The following table gives 7 crystals of space group I-4m2 together with their minimum direct gaps, as obtained from r2SCAN calculations run in GPAW 26.7.0. Keep in mind that a different method, PBEsol, was used to relax the crystal structures before these calculations were done. The column with the mean atomic mass follows from the formula alone, not from the calculations.

```
crystal      minimum direct gap (eV)  mean atomic mass (u)
SiGe5                          0.750                  65.2
Zn2CdSeS2                      1.866                  64.4
Al2GaSb2As                     0.811                  73.7
SrLiGaP2                       1.178                  45.2
LaAlSe3                        0.635                  80.6
Sc2GeTe2Se2                    0.524                  82.2
Al3AsP2                        2.221                  36.3
```

At one end of the range is Al3AsP2, whose minimum direct gap is largest in the table at 2.221 eV, and at the other end is Sc2GeTe2Se2, whose minimum direct gap is smallest, at 0.524 eV. A larger minimum direct gap and a lower mean atomic mass tend to go together in these crystals, even if not every crystal fits the pattern. One exception is worth pointing out: Zn2CdSeS2 has a larger minimum direct gap than SrLiGaP2 (1.866 eV against 1.178 eV), but its mean atomic mass is higher, 64.4 u compared with 45.2 u.